For 16 films that contain nitrogen, the work function and surface energy were calculated with PBE. The calculations were run in VASP 6.6.1, and the results are collected in the table.

| crystal | crystal structure | film | work function (eV) | surface energy (J/m²) |
|---|---|---|---|---|
| ZrHf4N5(010) | Immm | 9.1 Å | 2.2 | 1.518 |
| Zr2HfN3(100) | C2/m | 20.6 Å | 2.3 | 1.406 |
| Ti3NbN4(110) | P4/mmm | 6.5 Å | 2.9 | 1.203 |
| HfTiCN(110) | P4/mmm | 6.7 Å | 3.1 | 1.509 |
| Hf2CN(010) | C2/m | 8.1 Å | 3.2 | 3.187 |
| HfTiN(100) | Pmn2_1 | 7.9 Å | 3.2 | 2.398 |
| Ca2InN(001) | Cmcm | 10.0 Å | 3.2 | 0.575 |
| Hf3CN2(100) | C2/m | 14.6 Å | 3.4 | 3.377 |
| Hf3N2(11-20) | R3m | 4.8 Å | 3.5 | 2.226 |
| Ta3Mo3N4(110) | P4mm | 8.6 Å | 3.5 | 2.001 |
| AlWMo2N4(010) | Cm | 4.6 Å | 3.6 | 1.202 |
| ZrHf2CN2(10-10) | P-3m1 | 8.4 Å | 3.8 | 2.691 |
| Zr2Hf3N5(100) | C2/m | 9.3 Å | 3.9 | 2.428 |
| TaWN2(100) | Imm2 | 7.3 Å | 4.6 | 2.261 |
| GaN(001) | rock salt | 10.7 Å | 4.7 | 0.831 |
| YIn2N3(10-10) | P-3m1 | 8.9 Å | 4.8 | 2.142 |

Between surface energy and work function, no clear connection can be made out for these crystals. The 9 crystals that contain hafnium have a mean work function of 3.2 eV, the others one of 3.9 eV. Among the listed crystals, the work function is largest for YIn2N3(10-10), at 4.8 eV, and smallest for ZrHf4N5(010), at 2.2 eV. Although the surface energy is nearly the same for Hf3N2(11-20) (2.226 J/m²) and TaWN2(100) (2.261 J/m²), their work function is not: 3.5 eV for Hf3N2(11-20), 4.6 eV for TaWN2(100).